# Calculated volume per atom and formation energy of crystals that contain germanium

Calculations were carried out with UPET 0.3.1 at the PET-OMat-S level for 20 crystals that contain germanium. The volume per atom and formation energy obtained are listed below. The column for the mean atomic mass is given by the formula and does not depend on the calculations.

```
crystal             mean atomic mass (u)  volume per atom (Å³)  formation energy (eV/atom)
Pd2Pt6Si7Ge (Pm)                   103.3                15.457                       -0.62
TaSi5Ge3C3 (Pm)                     47.9                14.947                        0.31
Sc2GeTe2Se2 (Imm2)                  82.2                26.796                       -0.97
VCo2Ge (Heusler)                    60.4                12.010                       -0.24
Si5Ge3C4 (P3m1)                     33.9                14.297                        0.40
Pd2Pt2Si3Ge (Pm)                    95.0                15.616                       -0.57
SiGeSnN4 (Cm)                       39.4                10.729                       -0.18
Ag2AuGe (F-43m)                    121.3                18.162                        0.04
Si5GeC2 (Cm)                        29.6                15.494                        0.41
Pt4SiGe (C2/m)                     146.8                16.413                       -0.55
Zr2Si3Ge (C2/m)                     56.6                17.232                       -0.64
Si3Ge8SnPb2 (Cm)                    85.6                26.090                        0.15
ZrSiGe (F222)                       64.0                17.558                       -0.55
SiGe4Pb3 (P-43m)                   117.5                30.253                        0.24
LiFe6Ge4 (R-3m)                     57.5                12.930                       -0.16
Ge11Sn5 (Pm)                        87.0                27.833                        0.06
Ti2Si3Ge (P2/c)                     42.1                14.652                       -0.51
Si2GeC3 (I-4m2)                     27.5                11.021                       -0.05
CoRuSi2Ge2 (R-3m)                   60.2                15.102                       -0.18
V2Mo2Si7Ge (Cm)                     46.9                13.468                       -0.40
```

The volume per atom and the mean atomic mass are found to rise together in most cases. Not every pair fits. For Si5GeC2 the volume per atom is 15.494 Å³ and the mean atomic mass is 29.6 u. For VCo2Ge they are 12.010 Å³ and 60.4 u. The mean atomic mass of Si5GeC2 is lower, although its volume per atom is larger. A further exception is observed for Sc2GeTe2Se2 and Pt4SiGe: the volume per atom of Sc2GeTe2Se2 is larger (26.796 Å³ against 16.413 Å³), but its mean atomic mass is lower than that of Pt4SiGe (82.2 u against 146.8 u). The volume per atom of Pd2Pt2Si3Ge, 15.616 Å³, is close to that of Si5GeC2, 15.494 Å³. The mean atomic mass, however, is 95.0 u for Pd2Pt2Si3Ge and 29.6 u for Si5GeC2.